### Computed change in volume per atom, substitution energy and distance to the site's neighbours for oxygen-doped crystals that contain nitrogen

We ran PBEsol calculations in Quantum ESPRESSO 7.5 for 15 oxygen-doped crystals that contain nitrogen. The table shows the resulting change in volume per atom, substitution energy and distance to the site's neighbours.

```
crystal    crystal structure                                                             defect  change in volume (%)  substitution energy (eV)  mean distance to neighbours (Å)
YSc2N3                I4/mmm                                          O-doped, cell of 30 atoms                  -0.4                    -3.159                            2.338
YSc4N5                  R-3m                                          O-doped, cell of 30 atoms                  -0.3                    -3.228                            2.337
Hf4CN2                 I-4m2                                          O-doped, cell of 35 atoms                   0.0                    -1.501                            2.314
Sc3InN4                 R-3m                                          O-doped, cell of 32 atoms                  -0.1                    -2.869                            2.311
Sc2AlInN4             I4/mmm                                          O-doped, cell of 32 atoms                   0.0                    -2.479                            2.273
ScN                rock salt                                          O-doped, cell of 32 atoms                  -0.4                    -3.111                            2.264
Hf2Ti3N5                C2/m                                          O-doped, cell of 30 atoms                   0.3                    -1.558                            2.261
HfN              zinc blende                                          O-doped, cell of 32 atoms                   0.0                    -1.270                            2.141
Al2GaN3               I4/mmm                                          O-doped, cell of 30 atoms                   1.9                    -0.738                            2.127
GaInN2                  P3m1  O-doped, +1% biaxial strain in the (0001) plane, cell of 36 atoms                   0.5                    -2.107                            2.126
InAlN2                  P3m1                                          O-doped, cell of 36 atoms                   0.7                    -1.427                            2.107
Ti2N                P4_2/mnm                                          O-doped, cell of 24 atoms                  -0.1                    -1.393                            2.071
Hf3Ge3N8                  R3                                          O-doped, cell of 28 atoms                   2.0                    -1.392                            2.046
V2N                    P-31m                                          O-doped, cell of 27 atoms                   0.2                    -0.654                            1.996
LaBN2                    P-1                                          O-doped, cell of 24 atoms                  -0.2                    -2.202                            1.409
```

Of all crystals here, O-doped YSc2N3 has the largest distance to the site's neighbours (2.338 Å) and O-doped LaBN2 the smallest distance to the site's neighbours (1.409 Å). In most cases, the crystal with the higher substitution energy has the smaller distance to the site's neighbours. Not all crystals follow this. O-doped HfN has a higher substitution energy than O-doped LaBN2, -1.270 eV against -2.202 eV. Its distance to the site's neighbours, 2.141 Å, is still larger than the 1.409 Å of O-doped LaBN2. Of the crystals, 5 contain scandium. Their mean distance to the site's neighbours is 2.305 Å, against 2.060 Å for the others.